**Calculated formation energy and density of states near the Fermi level of crystals that contain tantalum**

Here are 11 crystals that contain tantalum with their formation energy and density of states near the Fermi level. Every value was computed with WC, and the runs were done in SIESTA.

```
crystal    structure  formation energy (eV/atom)  DOS within 0.2 eV of the Fermi level (states/eV per atom)
TaAl       CsCl type                      0.0970                                                       0.96
Ta2AgAu         Pmmm                      0.1372                                                       0.76
Hf2TaC          Imm2                     -0.1488                                                       0.74
TaAlRhRu        P4mm                     -0.6792                                                       0.60
TaSbSe5         I4mm                      0.1181                                                       0.47
TiTa3C4         Pmmm                     -0.8405                                                       0.33
TiTaMoSi6         P2                     -0.5920                                                       0.33
Ta2NbC3        P-3m1                     -0.7173                                                       0.32
HfTa3C4         Pmmm                     -0.8391                                                       0.31
TaO2        I4_1/amd                     -2.8094                                                       0.22
TaNbN2         P-6m2                     -1.5540                                                       0.08
```

TaAl stands out with the highest density of states near the Fermi level in the table (0.96 states/eV per atom), and TaNbN2 has the lowest density of states near the Fermi level (0.08 states/eV per atom). The formation energy and the density of states near the Fermi level follow each other fairly well. A higher formation energy usually means a higher density of states near the Fermi level. Not every crystal fits, though. TaSbSe5 has a formation energy of 0.1181 eV/atom against -0.1488 eV/atom for Hf2TaC, but its density of states near the Fermi level, at 0.47 states/eV per atom, is lower than the 0.74 states/eV per atom of Hf2TaC.